We computed the volume per atom and density of 9 crystals of space group P3_121 at the MACE-MPA-0 level in MACE, and the table gathers the values. The mean atomic mass needs no calculation beyond the formula of each crystal.

| crystal | volume per atom (Å³) | density (g/cm³) | mean atomic mass (u) |
|---|---|---|---|
| HgSe | 29.2 | 7.95 | 139.78 |
| HfO2 | 25.3 | 4.61 | 70.16 |
| BaZnO2 | 17.6 | 5.52 | 58.68 |
| AlBiO4 | 16.2 | 5.13 | 49.99 |
| AlSbO4 | 15.7 | 3.74 | 35.46 |
| AlAsO4 | 14.8 | 3.10 | 27.65 |
| Ga2O3 | 14.0 | 4.44 | 37.49 |
| AlPO4 | 14.0 | 2.42 | 20.33 |
| AlNO4 | 10.3 | 2.83 | 17.50 |

Broadly, where the density is higher, the mean atomic mass is higher too. Compare BaZnO2 and HfO2. BaZnO2 has the higher density, 5.52 g/cm³ against 4.61 g/cm³, yet the mean atomic mass of BaZnO2, at 58.68 u, is lower than the 70.16 u of HfO2. Although the atoms of HfO2 are heavier, it is the less dense of the two because they take up more room, at 25.3 Å³ per atom against 17.6 Å³ for BaZnO2. The 5 crystals that contain aluminium have a mean density of 3.44 g/cm³, compared with 5.63 g/cm³ for the rest. At the top end of the density values sits HgSe with 7.95 g/cm³. At the bottom end is AlPO4 with 2.42 g/cm³.